Ionisation energy, minimum direct gap and electron affinity of films that contain oxygen

The table below lists the ionisation energy, minimum direct gap and electron affinity of 6 films that contain oxygen, calculated with B3LYP in the unnamed code. Before these calculations, all structures had already been relaxed with PBE.

```
crystal       crystal structure    film  ionisation energy (eV)  minimum direct gap (eV)  electron affinity (eV)
CO2(001)               P4_12_12  12.7 Å                    10.7                    8.074                    2.76
HfTiO4(100)                C2/m   6.1 Å                     6.7                    3.755                    2.95
TaAlN2O(010)                 Cc   9.2 Å                     5.9                    2.711                    3.28
TiO2(001)                  Pnma  18.1 Å                     7.7                    4.446                    3.48
Zr3HfO8(010)               Immm  10.4 Å                     8.2                    4.468                    3.78
V2Cd2O7(110)               C2/m  16.6 Å                     8.3                    4.439                    4.05
```

CO2(001) came out with the largest minimum direct gap, 8.074 eV, while TaAlN2O(010) had the smallest minimum direct gap, 2.711 eV. There was a general trend in the table for the ionisation energy to be higher when the minimum direct gap was larger. An exception to this was found in TiO2(001) compared with V2Cd2O7(110): 4.446 eV against 4.439 eV for the minimum direct gap, which is larger for TiO2(001), but 7.7 eV against 8.3 eV for the ionisation energy, which is lower for TiO2(001).